Calculations with LDA, run in VASP, provide the electron affinity and minimum direct gap of the 11 films with (001) faces listed below.

| crystal | crystal structure | film | electron affinity (eV) | minimum direct gap (eV) |
|---|---|---|---|---|
| MgF2(001) | rutile | 6.0 Å | 2.278 | 6.243 |
| HfO2(001) | rutile | 8.0 Å | 2.320 | 3.199 |
| BaSnPbO4(001) | – | 13 Å, Pb at the surface | 3.006 | 2.779 |
| Ba2SnO4(001) | I4/mmm | 13.2 Å | 1.397 | 2.751 |
| MgSe(001) | rock salt | 8.2 Å | 3.760 | 2.270 |
| Na4Br2O(001) | I4/mmm | 21.8 Å | 2.366 | 2.116 |
| TaNO(001) | P2_1/c | 5.1 Å | 5.319 | 1.844 |
| ZnSnO3(001) | C2/m | 17.4 Å | 6.560 | 1.474 |
| Si(001) | diamond | 12.3 Å, H-capped | 4.105 | 0.957 |
| Ti3S2O4(001) | – | 9 Å, S at the surface | 5.757 | 0.507 |
| PdAs2(001) | Pa-3 | 6.0 Å | 4.982 | 0.290 |

As a rule, those crystals whose minimum direct gap is larger have an electron affinity that is smaller. An exception is ZnSnO3(001) compared with PdAs2(001). Its minimum direct gap is larger: 1.474 eV versus 0.290 eV. Its electron affinity is larger: 6.560 eV versus 4.982 eV. The minimum direct gap ranges from 0.290 eV for PdAs2(001) to 6.243 eV for MgF2(001).